The following table gives maximum gap near the Fermi level, change in volume per atom and distance to the site's neighbours for each of 11 point defects in crystals that contain zinc, as calculated at the LDA level in Quantum ESPRESSO 7.5.

| crystal | crystal structure | defect | max. gap near the Fermi level (eV) | change in volume (%) | mean distance to neighbours (Å) |
|---|---|---|---|---|---|
| MgZn4S5 | R3m | 20% I | 1.3 | 11.10 | 2.822 |
| CsZnBP2O8 | P-1 | As-doped, cell of 26 atoms | 4.4 | 1.99 | 1.709 |
| MgZnO2 | R3m | Ag-doped, cell of 32 atoms | 0.9 | 1.79 | 2.149 |
| Zn3BeCd4Te8 | Pm | Ga-doped, cell of 32 atoms | 0.3 | 0.97 | 2.725 |
| Mg3Zn5O8 | Pm | 10% Ga | 1.3 | 0.92 | 1.877 |
| Zn2CdSe3 | P3m1 | Cl-doped, cell of 24 atoms | 0.7 | 0.86 | 2.611 |
| Mg2ZnO3 | P-3m1 | 12.5% Al | 2.6 | 0.64 | 1.955 |
| Li2ZnCdP2 | R3m | Al-doped, +2% biaxial strain in the (0001) plane, cell of 24 atoms | 0.9 | −0.06 | 2.468 |
| ZnS | P6_3mc | P-doped, cell of 32 atoms | 1.8 | −0.09 | 2.274 |
| ZnAlInS4 | I-4 | Ge-doped, cell of 35 atoms | 1.5 | −0.40 | 2.395 |
| ZnCd4Se5 | I-4m2 | 20% P | 0.3 | −2.86 | 2.494 |

When the crystals are compared pairwise, the one with the larger distance to the site's neighbours mostly has the smaller maximum gap near the Fermi level. An exception is found in MgZn4S5 with 20% I and ZnCd4Se5 with 20% P. The distance to the site's neighbours is 2.822 Å for MgZn4S5 with 20% I and 2.494 Å for ZnCd4Se5 with 20% P, so MgZn4S5 with 20% I has the larger distance to the site's neighbours, while its maximum gap near the Fermi level, 1.3 eV, is larger than that of ZnCd4Se5 with 20% P, 0.3 eV. Crystals that contain oxygen, of which there are 4, show a mean distance to the site's neighbours of 1.923 Å, while the other crystals average 2.541 Å. The distance to the site's neighbours ranges from 1.709 Å for As-doped CsZnBP2O8 to 2.822 Å for MgZn4S5 with 20% I.